This table holds calculated band gap and volume per atom for 10 crystals that contain calcium. The calculations used r2SCAN+D3(BJ) and were run in GPAW.

\begin{tabular}{lrrr}
\hline
crystal & structure & band gap (eV) & volume per atom (Å³) \\
\hline
CaSe & rock salt & 2.50 & 25.7 \\
Ca3AsP & Pmm2 & 1.50 & 31.8 \\
Rb2CaH2Cl2 & P4/mmm & 4.21 & 27.9 \\
CaMg2AsN & P4/mmm & 0.51 & 16.8 \\
Ca2AuAs & Heusler & 0.43 & 23.1 \\
Ca3MgO & Pm-3m & 0.00 & 24.1 \\
CaLi2 & I4\_1/amd & 0.00 & 27.7 \\
CaAl2 & cubic Laves & 0.00 & 20.8 \\
Sr3Ca5 & I4/mmm & 0.00 & 46.9 \\
CaAg2H2Cl2 & P4/mmm & 0.00 & 20.4 \\
\hline
\end{tabular}

The volume per atom does not follow the band gap in any clear way in these data.